This entry records minimum optical phonon frequency, density and shear modulus of 20 crystals that contain molybdenum. The values were calculated with MACE-MPA-0, using MACE.

```
crystal         structure  min. optical phonon at Γ (cm⁻¹)  density (g/cm³)  shear modulus (GPa)
MoSi2              I4/mmm                           254.87            6.204                  175
RuMoSi       half-Heusler                           250.87            7.516                   76
TiNbMo2              P2/m                           163.20            8.398                   63
Ti2RuMo            P4/mmm                           135.75            7.977                   57
TaNbAl12Mo2          Pmmm                           127.33            5.470                  101
NbMoN                P3m1                           111.00            8.854                   32
ReMo4                C2/m                           106.91           12.210                  113
CrMo2N3               R-3                            99.02            8.372                  194
RuMoSiC              P3m1                            98.59            8.256                   84
W2Mo2Si5Ge3          Amm2                            96.58            8.937                  165
TiTaCo9Mo            P4mm                            96.45            9.980                  113
Ga2Fe3Mo3            R-3m                            86.83            9.099                   53
CrW2MoN4            P-3m1                            86.38           12.256                  186
Ta5MoC6              Cmmm                            77.79           13.383                  210
Cr2Mo5               Fmmm                            67.23            9.422                  120
In2Fe3Mo3            R-3m                            66.98            9.363                   24
Hf2Ta3MoC6             Cm                            66.94           12.867                  222
AlOs2Mo           Heusler                            59.32           14.705                   90
TaCo4Mo             F-43m                            54.37           11.440                   74
HfMo3N4              P2/m                           −91.91           10.243                  161
```

A tendency showed between minimum optical phonon frequency and density: as one rose, the other mostly fell. The comparison of ReMo4 with Ga2Fe3Mo3 ran the other way. With 106.91 cm⁻¹ against 86.83 cm⁻¹, ReMo4 had the higher minimum optical phonon frequency, yet its density of 12.210 g/cm³ was higher than the 9.099 g/cm³ of Ga2Fe3Mo3.

The 4 crystals that contain silicon had a mean minimum optical phonon frequency of 175.23 cm⁻¹, the others one of 82.10 cm⁻¹. In minimum optical phonon frequency, the table spanned −91.91 cm⁻¹ (HfMo3N4) to 254.87 cm⁻¹ (MoSi2).

Imaginary phonon frequencies were listed in the table as negative numbers. Any such entry meant that the structure was not stable as it stood.